This data set lists the maximum gap near the Fermi level and maximum atomic spin moment of 13 point defects in crystals that contain aluminium, all calculated with r2SCAN+D3(BJ) in the unnamed code. The calculations start from crystal structures that had previously been relaxed with r2SCAN.

```
crystal,crystal structure,defect,max. gap near the Fermi level (eV),max. spin moment of an atom (μB)
AlGa2InAs4,P-4m2,"Ti-doped, cell of 32 atoms",0.334,0.784
Sc3AlIn2N6,P31m,"Sc vacancy, cell of 35 atoms",0.666,0.573
Al2InN3,Cm,"C-doped, cell of 36 atoms",0.856,0.342
AlGa7N8,Cm,"Si-doped, cell of 48 atoms",1.052,0.169
Sc3Al2GaN6,R3,"Sc vacancy, cell of 23 atoms",1.477,0.601
Al3BN4,Cmc2_1,"Cu interstitial, cell of 33 atoms",2.309,0.064
TaNbAl2O8,Pnc2,"Al-on-Nb antisite, cell of 48 atoms",2.839,0.583
Sr2NbAlO6,Fm-3m,"Zn-doped, cell of 40 atoms",3.160,0.178
Mg3AlGaO6,R3m,"Ga vacancy, cell of 43 atoms",3.188,0.609
AlGa2N3,Imm2,"Ti-doped, cell of 30 atoms",3.193,0.602
YScAlInO6,R3,"Zn-doped, cell of 40 atoms",3.676,0.136
Mg2Al3GaO8,R-3m,"Al vacancy, cell of 27 atoms",4.048,0.489
Al3GaO6,Cm,"Cd-doped, cell of 40 atoms",4.079,0.379
```

There is no evident connection between the maximum gap near the Fermi level and the maximum atomic spin moment of the crystals listed here. Averaged over the 7 crystals that contain gallium, the maximum atomic spin moment is 0.519 μB. For the remaining crystals the mean is 0.313 μB.